The following data cover 7 point defects in crystals that contain sulfur. Their maximum gap near the Fermi level and maximum atomic spin moment were calculated with AM05, using VASP 6.6.1. Each structure had first been relaxed with r2SCAN.

| crystal | crystal structure | defect | max. gap near the Fermi level (eV) | max. spin moment of an atom (μB) |
|---|---|---|---|---|
| CuInS2 | I-42d | Nb-doped, cell of 32 atoms | 0.3 | 1.326 |
| SnS2 | Fd-3m | Ru-doped, cell of 24 atoms | 0.8 | 1.054 |
| Li3PS4 | I-42m | P-on-S antisite, cell of 32 atoms | 1.9 | 0.307 |
| Lu4S5O | C2 | 20% As | 1.0 | 0.284 |
| Na4SeSO8 | F222 | Cl-doped, cell of 28 atoms | 2.9 | 0.196 |
| CdAg2SiS4 | Pmn2_1 | Sb-doped, cell of 32 atoms | 0.7 | 0.148 |
| MgCd2Hg3S6 | Cm | Hg vacancy (site 1 of 2), cell of 35 atoms | 0.7 | 0.000 |

The largest maximum gap near the Fermi level in the table belongs to Cl-doped Na4SeSO8, at 2.9 eV, and the smallest to Nb-doped CuInS2, at 0.3 eV. In this table the maximum gap near the Fermi level and the maximum atomic spin moment show no clear relation.